# Results for crystals that contain aluminium, elastic constant C11, bulk modulus and Young's modulus

The table below lists the elastic constant C11, bulk modulus and Young's modulus of 19 crystals that contain aluminium, all calculated with MACE-MPA-0 in MACE 0.3.16.

\begin{tabular}{lrrrr}
\hline
crystal & structure & C11 (GPa) & bulk modulus (GPa) & Young's modulus (GPa) \\
\hline
Gd2AlGaO6 & R3 & 259.1 & 158 & 155 \\
Al4In3As3P4 & R3m & 128.3 & 75 & 84 \\
YSc2AlO6 & P-6m2 & 215.5 & 143 & 128 \\
Al2Ir & antifluorite & 180.4 & 138 & 120 \\
AlBAsN & P3m1 & 202.8 & 118 & 169 \\
LiLu4AlS8 & F-43m & 86.2 & 57 & 70 \\
Al2AsP & F-43m & 122.0 & 91 & 101 \\
LaAl2C & P6\_222 & 118.2 & 89 & 40 \\
LuScAl2O6 & R3 & 327.6 & 188 & 232 \\
Al3CoCu3 & R3m & 168.6 & 114 & 117 \\
Al4PN3 & P-43m & 207.6 & 153 & 184 \\
Al5Ni2IrRu2 & P4mm & 313.5 & 194 & 266 \\
Al9AgIrRu & P4mm & 175.8 & 128 & 73 \\
TaAlRu2 & P4/mmm & 448.9 & 268 & 340 \\
AlGaBi2 & P3m1 & 67.1 & 45 & 45 \\
NbMnAlCo & F-43m & 271.6 & 176 & 243 \\
Al4FeHgS8 & F-43m & 108.2 & 84 & 88 \\
YScAl2O6 & Fm-3m & 375.7 & 202 & 311 \\
Al3Ga3AsP5 & P3m1 & 142.8 & 86 & 109 \\
\hline
\end{tabular}

The elastic constant C11 is highest for TaAlRu2, at 448.9 GPa, and lowest for AlGaBi2, at 67.1 GPa. There is a general tendency for the bulk modulus to be higher where the elastic constant C11 is higher, with some exceptions. The trend breaks for Al4In3As3P4 relative to LaAl2C, where a higher elastic constant C11 (128.3 GPa rather than 118.2 GPa) comes with a bulk modulus that is lower, namely 75 GPa rather than 89 GPa. Likewise, the elastic constant C11 of Al3Ga3AsP5 is higher than that of Al2AsP (142.8 GPa compared with 122.0 GPa), although its bulk modulus (86 GPa) is lower than the 91 GPa found for Al2AsP. Taking only the 3 crystals that contain ruthenium, the average elastic constant C11 is 312.7 GPa, compared with 186.4 GPa for those that do not.

Keep in mind that this kind of calculation says nothing about whether every one of these crystals can be made. Some are known only on paper.